We calculated the density of states near the Fermi level and Fermi velocity of 12 crystals of the CdI2 type. The method was PBEsol, and the runs were done in GPAW 26.7.0. The structures were relaxed beforehand. That was done with PBE+D3(BJ).

```
crystal,DOS within 0.2 eV of the Fermi level (states/eV per atom),mean Fermi velocity (×10⁵ m/s)
VS2,0.682,3.4
TaS2,0.471,5.5
RhTe2,0.538,6.6
TiTe2,0.457,4.6
GeSe2,0.303,3.4
RuS2,1.227,2.5
PtTe2,0.425,6.0
TiS2,0.192,3.5
HfTe2,0.305,5.2
NbS2,0.546,4.8
TiSe2,0.313,4.3
ZrTe2,0.342,5.4
```

Now compare the Fermi velocity with the density of states near the Fermi level. In this table there is no clear relation between them. In the table, RhTe2 has the highest Fermi velocity. That value is 6.6 ×10⁵ m/s. At the other end sits RuS2, with 2.5 ×10⁵ m/s.